The table lists 6 crystals that contain iodine with their band gap and mean nearest-neighbour distance, all calculated with r2SCAN in VASP 6.6.1.

```
crystal	structure	band gap (eV)	mean nearest-neighbour distance (Å)
PbIF	P4/nmm	2.390	2.8304
Ca2SnPI3	P4/mmm	0.000	3.0945
Au4IN	I-4m2	0.000	2.2387
LaI2	fluorite	0.000	3.3964
Rb2HfI6	Fm-3m	2.438	3.1271
Cd2PI	P3m1	0.450	2.6109
```

Ca2SnPI3 and Rb2HfI6 have nearly the same mean nearest-neighbour distance, 3.0945 Å and 3.1271 Å, yet their band gaps clearly differ: 0.000 eV and 2.438 eV. Knowing the mean nearest-neighbour distance of a crystal in this set says little about its band gap.